I have now computed band gaps for 10 crystals that contain selenium with rev-vdW-DF2, running Quantum ESPRESSO, and the results are collected in the following table. For the structures I used geometries previously relaxed with PBEsol. The mean atomic mass column is taken from the formulas and not from any of the runs.

| crystal | band gap (eV) | mean atomic mass (u) |
|---|---|---|
| Al4SeS3 (Pm) | 1.774 | 35.38 |
| MgSe (wurtzite) | 2.592 | 51.64 |
| Ga4SeS3 (Pm) | 1.641 | 56.76 |
| Mg3Ag2Se4 (P-43m) | 0.769 | 67.17 |
| NbPSe (Immm) | 0.000 | 67.62 |
| ZnSe (zinc blende) | 1.182 | 72.18 |
| BaLiAgGeSe4 (I-4) | 0.613 | 80.08 |
| SnPbSeO2 (I4mm) | 0.000 | 87.38 |
| Cd3Te2Se (Imm2) | 0.436 | 111.90 |
| Pb5Te2SeS2 (R3m) | 0.698 | 143.43 |

Broadly, a crystal with a higher mean atomic mass has a smaller band gap in these results. The trend fails for Pb5Te2SeS2 and NbPSe. Pb5Te2SeS2 leads in mean atomic mass, 143.43 u to 67.62 u, and yet its band gap of 0.698 eV is larger than the 0.000 eV of NbPSe.

I should add that these calculations say nothing about whether every one of these crystals can be made. Some exist only on paper.